# Calculated band gap and Debye temperature of crystals with the cubic perovskite structure

For 6 crystals with the cubic perovskite structure I ran PBE+U calculations in VASP 6.6.1. The table shows the resulting band gap and Debye temperature.

| crystal | band gap (eV) | elastic Debye temperature (K) |
|---|---|---|
| CsMnF3 | 3.32 | 320.1 |
| CsCaF3 | 6.89 | 321.1 |
| CsMgF3 | 6.70 | 372.1 |
| HfSnO3 | 1.80 | 438.8 |
| ZrSnO3 | 1.78 | 480.7 |
| TiSnO3 | 1.50 | 558.2 |

In general, the band gap goes down as the Debye temperature goes up. Where the Debye temperature is higher, the band gap tends to be smaller. I'd point to CsCaF3 and CsMnF3 as one exception. The Debye temperature is 321.1 K for CsCaF3 and 320.1 K for CsMnF3, while the band gap is 6.89 eV for CsCaF3 and 3.32 eV for CsMnF3, so the band gap of CsCaF3 is larger despite its higher Debye temperature.